The table below lists the volume per atom and density of 11 crystals of space group Cmmm that contain boron, calculated with PBE in VASP 6.6.1. The column of mean atomic mass derives from the chemical formula rather than from the calculations.

```
crystal    volume per atom (Å³)  density (g/cm³)  mean atomic mass (u)
Mg2TiB6                    9.17              3.2                 17.93
Mg3FeB8                    8.94              3.3                 17.94
YMg2B6                    10.52              3.6                 22.49
ZrTi2NbB8                  9.19              5.5                 30.53
Mn2AlB2                    9.06              5.8                 31.70
LuMg2B6                   10.20              5.2                 32.05
Sc2InBN4                  10.91              5.2                 33.95
V2InB2                    11.69              6.8                 47.66
Mn2InB2                   10.55              7.8                 49.26
CdFe4PbB4                 11.19              8.7                 58.62
CdOs4PbB4                 12.97             14.4                112.38
```

On the whole, the mean atomic mass follows the volume per atom, with a larger volume per atom usually accompanied by a higher mean atomic mass. For YMg2B6 and Mn2AlB2, the tendency is reversed. Although YMg2B6 has the larger volume per atom (10.52 Å³ against 9.06 Å³), its mean atomic mass of 22.49 u is lower than that of Mn2AlB2, 31.70 u. The volume per atom ranges from 8.94 Å³ for Mg3FeB8 to 12.97 Å³ for CdOs4PbB4.